## Calculated formation energy, effective electron mass, band gap and effective hole mass for crystals that contain arsenic

Listed here are 17 crystals that contain arsenic with their formation energy, effective electron mass, band gap and effective hole mass, as calculated with PBE+D3(BJ) in SIESTA.

| crystal | structure | formation energy (eV/atom) | electron mass (mₑ) | band gap (eV) | hole mass (mₑ) |
|---|---|---|---|---|---|
| Ga5InAs5P | Cm | −0.2839 | 0.03 | 0.32 | 0.072 |
| Ga4SbAsP2 | P-42m | −0.2595 | 0.04 | 0.31 | 0.084 |
| Ga4In4As3P5 | Cm | −0.2475 | 0.05 | 0.53 | 0.106 |
| Al2In3As3P2 | R3m | −0.2796 | 0.06 | 0.56 | 0.139 |
| Al2Ga2SbAs3 | Cm | −0.2981 | 0.06 | 0.76 | 0.127 |
| Al2Ga2As3P | Cm | −0.3982 | 0.09 | 1.10 | 0.229 |
| Al2SbAs | P3m1 | −0.2223 | 0.11 | 0.40 | 0.233 |
| Al6Sb3As2P | P31m | −0.2336 | 0.13 | 0.38 | 0.249 |
| K5Sr2As3 | I4/mmm | −0.7108 | 0.15 | 0.36 | 0.502 |
| Ga8As3P5 | Pm | −0.3522 | 0.16 | 1.05 | 0.183 |
| KSr2AsBr2 | P-6m2 | −1.8416 | 0.24 | 0.82 | 1.005 |
| KSr2AsCl2 | P-6m2 | −1.9306 | 0.27 | 0.72 | 0.943 |
| Al4As3P | Pm | −0.4665 | 0.30 | 1.69 | 0.320 |
| Al2AsP | R3m | −0.5031 | 0.32 | 1.38 | 0.283 |
| MgSiAs2 | Pna2_1 | −0.2656 | 0.40 | 1.56 | 0.295 |
| RbLuAsI | R3m | −1.3497 | 0.75 | 2.04 | 0.779 |
| CsRbAs2O4 | Pmc2_1 | −1.5222 | 0.84 | 3.59 | 3.008 |

Of the crystals listed, CsRbAs2O4 has the largest band gap, 3.59 eV, and Ga4SbAsP2 the smallest, 0.31 eV. Where one crystal has a larger band gap than another, its effective electron mass is usually larger too. The effective electron mass of Al2Ga2SbAs3 is smaller than that of K5Sr2As3 (0.06 mₑ against 0.15 mₑ), even though Al2Ga2SbAs3 has the larger band gap (0.76 eV against 0.36 eV). Taking only the 4 crystals that contain antimony, I get a mean band gap of 0.46 eV. For the rest the mean is 1.21 eV.

These calculations say nothing about whether each crystal can be made. Some of them exist only on paper.